### Results for point defects in crystals that contain oxygen: maximum shift of a host atom, defect formation energy, gap between filled and empty levels and outward shift of the neighbours

The table lists 8 point defects in crystals that contain oxygen together with their maximum shift of a host atom, defect formation energy, gap between filled and empty levels and outward shift of the neighbours. All values were calculated with PBE in GPAW 26.7.0.

| crystal | crystal structure | defect | max. shift of a host atom (Å) | defect formation energy (eV) | gap between filled and empty levels (eV) | mean outward shift of neighbours (Å) |
|---|---|---|---|---|---|---|
| ScIn3O6 | R3 | Sc-on-In antisite (site 2 of 3), cell of 30 atoms | 0.1 | −4.954 | 2.3 | −0.059 |
| Hf2SiSnO8 | I-4m2 | Hf vacancy (8-fold site), cell of 23 atoms | 0.4 | 17.243 | 1.0 | 0.282 |
| Zr3GeO8 | I-42m | O vacancy (3-fold site), cell of 23 atoms | 0.2 | 5.898 | 0.8 | −0.026 |
| Ta3NbO10 | Amm2 | O vacancy (site 1 of 6), cell of 27 atoms | 0.2 | 6.017 | 0.7 | −0.164 |
| SiO2 | I-42d | Si vacancy, +1% biaxial strain in the (001) plane, cell of 23 atoms | 0.2 | 7.638 | 0.4 | 0.116 |
| La2SO2 | P-3m1 | S vacancy, cell of 29 atoms | 0.0 | 4.762 | 0.3 | −0.003 |
| Ca4Al6O13 | I-43m | Ca vacancy, cell of 45 atoms | 0.6 | 9.609 | 0.0 | 0.215 |
| HfTiO4 | P2_1/m | Hf vacancy, cell of 23 atoms | 0.5 | 15.478 | 0.0 | 0.264 |

- Of all the crystals here, the Hf vacancy in Hf2SiSnO8 has the largest outward shift of the neighbours, with 0.282 Å. The smallest outward shift of the neighbours is found for the O vacancy in Ta3NbO10, with −0.164 Å.
- On the whole, a larger outward shift of the neighbours goes with a higher defect formation energy in this table. A few crystals may not follow this.
- Not every pair fits. Compare the S vacancy in La2SO2 (outward shift of the neighbours −0.003 Å, defect formation energy 4.762 eV) with the O vacancy in Ta3NbO10 (outward shift of the neighbours −0.164 Å, defect formation energy 6.017 eV). The outward shift of the neighbours is larger for the S vacancy in La2SO2, and yet the defect formation energy is lower.

Two points apply to the defects. They are neutral, and their energies are for exchange of atoms with the pure elements.